## A computational survey of band gap, ionisation energy and electron affinity in films with (11-20) faces

For 7 films with (11-20) faces, the table lists the band gap, ionisation energy and electron affinity as computed with r2SCAN+D4. I ran all calculations in the unnamed code. The structures used here had been relaxed beforehand with PBE, a different method.

```
crystal          crystal structure    film  band gap (eV)  ionisation energy (eV)  electron affinity (eV)
InCuO2(11-20)             P6_3/mmc   8.4 Å           0.40                   4.632                     4.2
Al2PN(11-20)                  P3m1  15.7 Å           0.91                   5.149                     4.2
MgHgTeSe(11-20)                R3m  13.5 Å           1.33                   5.507                     4.2
Ga5As2P3(11-20)                R3m   7.9 Å           1.46                   5.451                     4.0
CdHgTeS(11-20)                P3m1   6.7 Å           1.59                   5.822                     4.2
Mg3ZnO4(11-20)                R-3m   7.6 Å           1.80                   4.829                     3.0
GaInAs2(11-20)                P3m1   4.2 Å           2.02                   5.655                     3.6
```

In general, the band gap is smaller where the electron affinity is larger, although the trend is not strict. Compare CdHgTeS(11-20) and Ga5As2P3(11-20). The electron affinity of CdHgTeS(11-20) is larger (4.2 eV against 4.0 eV), but its band gap is larger (1.59 eV against 1.46 eV), contrary to the tendency. GaInAs2(11-20) shows the largest band gap in the table, 2.02 eV, while InCuO2(11-20) shows the smallest, 0.40 eV.